## Comparing crystals of space group I-42d that contain arsenic by lattice parameter c, minimum optical phonon frequency and maximum zone-centre phonon frequency without LO shift

In this example, VASP 6.6.1 and r2SCAN were used to calculate the lattice parameter c, minimum optical phonon frequency and maximum zone-centre phonon frequency without LO shift for 9 crystals of space group I-42d that contain arsenic, and the results are collected in the table below.

<table>
<tr><th>crystal</th><th>c (Å)</th><th>min. optical phonon at Γ (cm⁻¹)</th><th>max. phonon at Γ, no LO shift (cm⁻¹)</th></tr>
<tr><td>SiPbAs2</td><td>8.405</td><td>36</td><td>398.48</td></tr>
<tr><td>CdSnAs2</td><td>12.028</td><td>45</td><td>226.47</td></tr>
<tr><td>CdGeAs2</td><td>11.306</td><td>47</td><td>262.15</td></tr>
<tr><td>SiSnAs2</td><td>8.426</td><td>48</td><td>389.86</td></tr>
<tr><td>CdSiAs2</td><td>10.943</td><td>51</td><td>386.16</td></tr>
<tr><td>CaSiAs2</td><td>8.297</td><td>52</td><td>414.02</td></tr>
<tr><td>BeSnAs2</td><td>11.304</td><td>84</td><td>517.01</td></tr>
<tr><td>MgSiAs2</td><td>10.699</td><td>86</td><td>393.04</td></tr>
<tr><td>GaAlAs2</td><td>11.348</td><td>90</td><td>366.73</td></tr>
</table>

The largest lattice parameter c belongs to CdSnAs2, at 12.028 Å. At the other end sits CaSiAs2, whose lattice parameter c of 8.297 Å is the smallest in the table. Next, compare maximum zone-centre phonon frequency without LO shift and lattice parameter c. In this table, a higher maximum zone-centre phonon frequency without LO shift usually goes along with a smaller lattice parameter c. Exceptions do occur, such as BeSnAs2 compared with SiSnAs2. With 517.01 cm⁻¹ against 389.86 cm⁻¹, BeSnAs2 has the higher maximum zone-centre phonon frequency without LO shift, but its lattice parameter c (11.304 Å) is larger than that of SiSnAs2 (8.426 Å). Look at SiSnAs2 next to MgSiAs2. Both have about the same maximum zone-centre phonon frequency without LO shift (389.86 cm⁻¹ against 393.04 cm⁻¹), but the lattice parameter c is 8.426 Å for SiSnAs2 and 10.699 Å for MgSiAs2.